This table gives the volume per atom and density of 9 crystals that contain sulfur. Every value was computed with LDA using VASP.

```
crystal      structure  volume per atom (Å³)  density (g/cm³)
Sr2SeS            R-3m                 27.31             4.35
BeS          rock salt                 11.82             2.88
SmS          rock salt                 22.34             6.78
SrLi2SnS4        I-42m                 20.84             3.47
Ti3S2              R32                 15.56             4.43
BaS          NiAs type                 31.47             4.47
HgS        zinc blende                 24.77             7.80
Li3HS            Pm-3m                 10.13             1.77
LiTlS2           P-4m2                 22.19             5.15
```

Among all entries, HgS shows the highest density (7.80 g/cm³) and Li3HS the lowest (1.77 g/cm³). In general, a higher density goes with a larger volume per atom in this table.

For LiTlS2 (density 5.15 g/cm³, volume per atom 22.19 Å³) and Sr2SeS (density 4.35 g/cm³, volume per atom 27.31 Å³), the tendency fails: the higher density belongs to LiTlS2, yet its volume per atom is smaller. Density is the mean atomic mass divided by the volume per atom. With mass in u and volume in Å³, multiplying by 1.6605 gives g/cm³.